Calculated change in volume per atom, density of states near the Fermi level and distance to the site's neighbours of point defects in crystals that contain nitrogen

Using Quantum ESPRESSO with PBE, the change in volume per atom, density of states near the Fermi level and distance to the site's neighbours were calculated for 11 point defects in crystals that contain nitrogen, and the results are gathered in the table.

| crystal | crystal structure | defect | change in volume (%) | DOS within 0.4 eV of the Fermi level (states/eV per atom) | mean distance to neighbours (Å) |
|---|---|---|---|---|---|
| Ga4In2As3N3 | P3m1 | 16.7% C | −0.65 | 0.161 | 2.175 |
| TiMo3N4 | P-3m1 | 25% B, +2% biaxial strain in the (0001) plane | 1.93 | 0.482 | 2.233 |
| Hf3Ti2N5 | R-3m | 20% C | 1.52 | 0.362 | 2.266 |
| ZrN | I4/mmm | 25% C, −0.75% biaxial strain in the (001) plane | 1.07 | 0.281 | 2.282 |
| ZrHfN2 | P4/mmm | W-doped, cell of 32 atoms | −0.89 | 0.311 | 2.300 |
| Hf3CN2 | P-3m1 | 25% B | 3.10 | 0.282 | 2.359 |
| ZrTiN2 | P4/mmm | P-doped, cell of 32 atoms | 3.73 | 0.440 | 2.379 |
| ZrHf3Nb2N6 | P3m1 | P-doped, cell of 36 atoms | 2.96 | 0.367 | 2.449 |
| In2AsN | P3m1 | 12.5% Si | 3.23 | 0.149 | 2.550 |
| Zr4CN3 | R-3m | 16.7% S | 5.71 | 0.330 | 2.683 |
| Zr4HfN5 | R-3m | 25% Sn | 16.35 | 0.212 | 3.110 |

Of all entries, Zr4HfN5 with 25% Sn shows the largest change in volume per atom, 16.35 %, and W-doped ZrHfN2 the smallest, −0.89 %. Broadly, crystals with a larger distance to the site's neighbours also tend to have a larger change in volume per atom. Not every crystal follows this pattern. Compare W-doped ZrHfN2 and TiMo3N4 with 25% B, whose distance to the site's neighbours values are 2.300 Å and 2.233 Å, respectively. Although the distance to the site's neighbours of W-doped ZrHfN2 is larger, its change in volume per atom (−0.89 %) is smaller than that of TiMo3N4 with 25% B (1.93 %).